Calculated minimum optical phonon frequency and volume per atom, elemental crystals

This table holds minimum optical phonon frequency and volume per atom of 6 elemental crystals. None of it is measured. I calculated everything with GFN1-xTB in tblite 0.8.0.

```
crystal,min. optical phonon at Γ (cm⁻¹),volume per atom (Å³)
Ge (P4_32_12),52.7,22.370
C (I4/mmm),758.3,5.858
C (Fmmm),764.1,8.594
C (Ia-3),791.2,5.397
Ti (hcp),151.9,18.298
C (R-3),755.2,5.413
```

The volume per atom ranges from 5.397 Å³ for C (Ia-3) to 22.370 Å³ for Ge. Crystals with a larger volume per atom mostly have a lower minimum optical phonon frequency. Compare C (Fmmm) and C (R-3). The volume per atom of C (Fmmm) is larger (8.594 Å³ against 5.413 Å³), but its minimum optical phonon frequency, 764.1 cm⁻¹, is higher than that of C (R-3), 755.2 cm⁻¹.